# Films that contain oxygen: electron affinity, band gap and ionisation energy

Using GPAW and PBE0@PBE, the electron affinity, band gap and ionisation energy were calculated for 8 films that contain oxygen. The results are tabulated below. Structural relaxation was carried out beforehand with PBEsol, and the resulting structures were used without further change.

```
crystal       crystal structure    film  electron affinity (eV)  band gap (eV)  ionisation energy (eV)
BaSrO2(110)              P4/mmm   5.4 Å                    0.78          3.647                     4.4
ZrHfO4(010)              P2_1/m   7.2 Å                    1.09          6.305                     7.4
HfO2(100)              P4_2/nmc   3.6 Å                    1.31          6.306                     7.6
Al2O3(11-20)                R-3   4.8 Å                    2.71          6.021                     8.7
MgZn3O4(010)                 Cm   4.9 Å                    3.27          4.411                     7.7
LaSbO4(001)                Pbcn   7.7 Å                    3.32          4.654                     8.0
AlInO3(100)                C2/m  18.9 Å                    3.33          4.864                     8.2
SnO2(10-10)              P3_121  10.6 Å                    5.84          3.571                     9.4
```

A higher ionisation energy usually goes with a larger electron affinity in this table. The trend does not hold for Al2O3(11-20) and LaSbO4(001). Although the ionisation energy of Al2O3(11-20) is higher (8.7 eV compared with 8.0 eV), its electron affinity of 2.71 eV is smaller than the 3.32 eV of LaSbO4(001). Of all entries, SnO2(10-10) shows the largest electron affinity (5.84 eV). At the other end stands BaSrO2(110), with 0.78 eV.